The defect formation energy, maximum shift of a host atom and outward shift of the neighbours of 10 point defects in crystals that contain phosphorus were computed at the SevenNet-0+D3(BJ) level with SevenNet. The table below gives the results.

| crystal | crystal structure | defect | defect formation energy (eV) | max. shift of a host atom (Å) | mean outward shift of neighbours (Å) |
|---|---|---|---|---|---|
| Al2Ga4InP7 | R3m | P vacancy (site 1 of 7), cell of 41 atoms | 2.025 | 1.2 | -0.365 |
| Li2TaPO6 | R3 | P vacancy, cell of 39 atoms | 13.704 | 0.9 | 0.193 |
| Al5As3P2 | R3m | P vacancy (site 1 of 2), cell of 39 atoms | 3.736 | 0.8 | -0.326 |
| Al2GaIn2P5 | Pm | P vacancy (site 8 of 10), cell of 39 atoms | 2.473 | 0.7 | -0.299 |
| In2AsP | P3m1 | P vacancy, cell of 35 atoms | 1.546 | 0.5 | -0.455 |
| Al2GaP3 | P3m1 | P vacancy (next to 4 Al), cell of 23 atoms | 3.768 | 0.5 | -0.312 |
| NbPO5 | P4/nmm | O vacancy (next to 1 P), cell of 27 atoms | 4.968 | 0.4 | -0.382 |
| In6As5P | Cm | In-on-As antisite (site 4 of 5), cell of 36 atoms | 1.333 | 0.1 | 0.103 |
| AlGaIn2AsP3 | Amm2 | P-on-As antisite, cell of 32 atoms | -0.124 | 0.1 | -0.067 |
| Al4GaInAs2P4 | C2 | Al-on-Ga antisite, cell of 48 atoms | -0.295 | 0.0 | -0.011 |

The outward shift of the neighbours was largest for the P vacancy in Li2TaPO6, with 0.193 Å, and smallest for the P vacancy in In2AsP, with -0.455 Å. In this set, the outward shift of the neighbours did not follow the maximum shift of a host atom in any clear way.

The defect energies assumed neutral defects and exchange of atoms with the pure elements.